In this example, UPET and PET-OMat-S were used to calculate the outward shift of the neighbours and maximum shift of a host atom for 6 point defects in crystals that contain palladium, and the results are collected in the table below.

| crystal | crystal structure | defect | mean outward shift of neighbours (Å) | max. shift of a host atom (Å) |
|---|---|---|---|---|
| NiPd | R-3m | Pd vacancy, cell of 31 atoms | −0.06 | 0.07 |
| NiPdSi | P-62m | Si vacancy (next to 6 Ni and 3 Pd), cell of 26 atoms | −0.05 | 0.05 |
| HfPdSi | Pnma | Si vacancy, cell of 23 atoms | −0.04 | 0.10 |
| LiMnPd2 | Heusler | Li vacancy, cell of 31 atoms | −0.03 | 0.03 |
| MnPd | CsCl type | Mn vacancy, cell of 31 atoms | −0.02 | 0.02 |
| PdPtSi2 | Pmn2_1 | Si vacancy (site 1 of 2), cell of 31 atoms | 0.01 | 0.13 |

The largest outward shift of the neighbours belongs to the Si vacancy in PdPtSi2, at 0.01 Å. At the other end sits the Pd vacancy in NiPd, whose outward shift of the neighbours of −0.06 Å is the smallest in the table. It is worth checking whether maximum shift of a host atom and outward shift of the neighbours are related. For these crystals, no clear link can be seen.